In the table below are the density of states near the Fermi level and density of 10 crystals of space group P4mm that contain selenium. These values were not taken from elsewhere but calculated by us with PBEsol in VASP 6.6.1. Unlike the other columns, the mean atomic mass was not calculated but taken from the formula of each crystal.

| crystal | DOS within 0.2 eV of the Fermi level (states/eV per atom) | mean atomic mass (u) | density (g/cm³) |
|---|---|---|---|
| Au3Se2 | 0.505 | 149.8 | 12.0 |
| GaAuTeSe | 0.366 | 118.3 | 9.0 |
| InAuTeSe | 0.420 | 129.6 | 9.0 |
| Cu2Ag2TeSe | 0.132 | 91.6 | 8.4 |
| GaTlTeSe | 0.403 | 120.2 | 7.9 |
| Cu3Se2 | 0.478 | 69.7 | 7.1 |
| Mn3Se2 | 0.755 | 64.6 | 7.1 |
| In2Fe2SeC | 0.522 | 72.1 | 6.9 |
| Ba2CoNiSe4 | 0.600 | 88.5 | 6.3 |
| Mg2ZnHgSe4 | 0.116 | 78.8 | 6.1 |

On the whole, crystals with a higher mean atomic mass also tend to have a higher density, although the trend is not without exceptions. Against this trend, Mg2ZnHgSe4 combines a higher mean atomic mass than Mn3Se2 (78.8 u versus 64.6 u) with a density that is lower (6.1 g/cm³ versus 7.1 g/cm³).

Although the atoms of Mg2ZnHgSe4 are heavier, it is the less dense of the two because they take up more room, with a volume per atom of 21.352 Å³ against 15.072 Å³ for Mn3Se2. Since density is the mean atomic mass divided by the volume per atom, the larger volume accounts for the result. Likewise, Ba2CoNiSe4 does not follow the pattern when set beside Cu3Se2. Its mean atomic mass is higher (88.5 u compared with 69.7 u), while its density is lower (6.3 g/cm³ compared with 7.1 g/cm³). Density is the mean atomic mass divided by the volume per atom, so Ba2CoNiSe4 can have heavier atoms than Cu3Se2 and still be less dense if they occupy enough space. This is the case here, with a volume per atom of 23.355 Å³ for Ba2CoNiSe4 compared with 16.207 Å³ for Cu3Se2. The density ranges from 6.1 g/cm³ for Mg2ZnHgSe4 up to 12.0 g/cm³ for Au3Se2.